Table of maximum gap near the Fermi level, maximum shift of a host atom, outward shift of the neighbours and maximum atomic spin moment for point defects in crystals that contain oxygen

The table lists maximum gap near the Fermi level, maximum shift of a host atom, outward shift of the neighbours and maximum atomic spin moment for 6 point defects in crystals that contain oxygen, calculated with PBE in VASP 6.6.1.

```
crystal	crystal structure	defect	max. gap near the Fermi level (eV)	max. shift of a host atom (Å)	mean outward shift of neighbours (Å)	max. spin moment of an atom (μB)
Hf2TiVO8	Pm	O vacancy (site 6 of 8), cell of 23 atoms	2.114	0.4	-0.130	1.2
AlGaCu2O4	P-3m1	Cu-on-Al antisite, cell of 32 atoms	0.626	0.1	0.093	0.8
CeO2	fluorite	Ce vacancy, cell of 23 atoms	1.525	0.1	0.116	0.4
Mg2TiSiO6	R3	Ti vacancy, cell of 39 atoms	2.406	0.3	0.188	0.5
Al3InO6	R3	Al vacancy (site 2 of 3), cell of 39 atoms	3.072	0.3	0.207	0.3
BaTiO3	R3m	Ti vacancy, −1.6% biaxial strain in the (0001) plane, cell of 34 atoms	2.288	0.3	0.306	0.4
```

A larger outward shift of the neighbours mostly goes with a larger maximum gap near the Fermi level. Compared with the O vacancy in Hf2TiVO8, the Cu-on-Al antisite in AlGaCu2O4 has a larger outward shift of the neighbours (0.093 Å, -0.130 Å) and still a smaller maximum gap near the Fermi level (0.626 eV, 2.114 eV). The maximum gap near the Fermi level spans from 0.626 eV for the Cu-on-Al antisite in AlGaCu2O4 to 3.072 eV for the Al vacancy in Al3InO6.